A table of crystals that contain hydrogen with their linear thermal expansion coefficient at 300 K, Poisson's ratio, Grüneisen parameter and elastic constant C12

Each row is one of 8 crystals that contain hydrogen. The linear thermal expansion coefficient at 300 K, Poisson's ratio, Grüneisen parameter and elastic constant C12 come from calculations with PET-OMAD-S. The program was UPET 0.3.1.

```
crystal,structure,linear thermal expansion at 300 K (×10⁻⁶/K),Poisson's ratio,Grüneisen parameter at 300 K,C12 (GPa)
CaGeBH,P3m1,6.89,0.1416,0.78,19.6
CaAlSiH,P3m1,17.68,0.2179,1.41,50.5
CaGaSiH,P3m1,18.91,0.2185,1.54,43.9
BaGaSnH,P3m1,16.86,0.2293,1.30,24.3
SrH2,fluorite,14.31,0.2448,1.11,22.7
NiH,rock salt,7.76,0.3095,1.36,183.9
LiHF2,R-3m,37.49,0.3115,1.56,20.4
NaHF2,R-3m,33.06,0.3380,1.19,14.9
```

Here Grüneisen parameter and linear thermal expansion coefficient at 300 K mostly rise together. A larger Grüneisen parameter usually comes with a larger linear thermal expansion coefficient at 300 K. CaAlSiH and NaHF2 break the pattern. With 1.41 against 1.19, CaAlSiH has the larger Grüneisen parameter. Its linear thermal expansion coefficient at 300 K of 17.68 ×10⁻⁶/K is smaller than the 33.06 ×10⁻⁶/K of NaHF2. With 1.54 and 1.56, CaGaSiH and LiHF2 are nearly level in Grüneisen parameter. In linear thermal expansion coefficient at 300 K they differ clearly: 18.91 ×10⁻⁶/K against 37.49 ×10⁻⁶/K. Of all the crystals here, LiHF2 has the largest Grüneisen parameter: 1.56. At the other end sits CaGeBH, with 0.78.